Elastic constant C12, minimum optical phonon frequency, formation energy and elastic constant C11 of crystals that contain copper

This table holds 7 crystals that contain copper. Each row gives the elastic constant C12, minimum optical phonon frequency, formation energy and elastic constant C11, calculated with SevenNet-0 in SevenNet.

| crystal | structure | C12 (GPa) | min. optical phonon at Γ (cm⁻¹) | formation energy (eV/atom) | C11 (GPa) |
|---|---|---|---|---|---|
| Cu2SnPbTe4 | I-4 | 34 | 27.91 | -0.20 | 43 |
| CdCu3S4 | P3m1 | 66 | 18.36 | -0.23 | 93 |
| CaLa2Cu2O6 | I4/mmm | 89 | 29.30 | -2.33 | 240 |
| CuAu2Sn | Heusler | 99 | 54.38 | 0.01 | 74 |
| Co2CuAg | R3m | 146 | 49.24 | 0.18 | 239 |
| AlCuRh | half-Heusler | 150 | 188.52 | -0.15 | 143 |
| CuMo3 | R-3m | 278 | 47.45 | 0.20 | 289 |

At the top of the formation energy scale stands CuMo3, with 0.20 eV/atom. At the bottom stands CaLa2Cu2O6, with -2.33 eV/atom. The table shows a trend. The formation energy is usually higher in crystals whose elastic constant C12 is higher. An exception is CaLa2Cu2O6 against Cu2SnPbTe4: CaLa2Cu2O6 has the higher elastic constant C12 of the two (89 GPa against 34 GPa), yet its formation energy of -2.33 eV/atom is lower than that of Cu2SnPbTe4 (-0.20 eV/atom).